## Computed net spin moment per atom, work function, density of states near the Fermi level and surface energy for films with (10-10) faces

We calculate net spin moment per atom, work function, density of states near the Fermi level and surface energy for 12 films with (10-10) faces with PBEsol, running VASP 6.6.1, and list the results below.

| crystal | crystal structure | film | net moment per atom (μB) | work function (eV) | DOS within 0.2 eV of the Fermi level (states/eV per atom) | surface energy (J/m²) |
|---|---|---|---|---|---|---|
| BaMoS3(10-10) | P6_3/mmc | 11.5 Å | 0.2 | 3.7 | 0.477 | 0.31 |
| AlCo(10-10) | R-3m | 6.2 Å | 0.3 | 4.4 | 0.988 | 1.71 |
| Co2Cu(10-10) | P-3m1 | 6.4 Å | 1.1 | 4.6 | 1.090 | 2.61 |
| VSe(10-10) | NiAs type | 12.7 Å | 1.0 | 4.6 | 1.068 | 0.81 |
| MnPdTe2(10-10) | P-3m1 | 3.6 Å | 1.0 | 4.7 | 0.643 | 0.52 |
| Co(10-10) | hcp | 12.8 Å | 1.6 | 4.9 | 0.895 | 2.67 |
| CoCu(10-10) | P-3m1 | 8.6 Å | 0.8 | 4.9 | 0.694 | 2.17 |
| NiPd(10-10) | R-3m | 5.4 Å | 0.6 | 4.9 | 1.685 | 2.05 |
| Co2Rh(10-10) | P-3m1 | 8.9 Å | 1.3 | 4.9 | 1.258 | 2.40 |
| CoRh(10-10) | NiAs type | 9.0 Å | 1.2 | 5.0 | 1.473 | 2.41 |
| CrPtTe4(10-10) | P-3m1 | 6.9 Å | 0.5 | 5.0 | 0.546 | 0.67 |
| CoPt(10-10) | R-3m | 6.2 Å | 1.2 | 5.4 | 1.273 | 2.28 |

The table shows the net spin moment per atom mostly following the surface energy: higher surface energy, larger net spin moment per atom. AlCo(10-10) and MnPdTe2(10-10) do not fit the tendency. With the higher surface energy (1.71 J/m² against 0.52 J/m²), AlCo(10-10) still has the smaller net spin moment per atom (0.3 μB against 1.0 μB). Co(10-10) has the largest net spin moment per atom in the table, at 1.6 μB, and BaMoS3(10-10) the smallest, at 0.2 μB.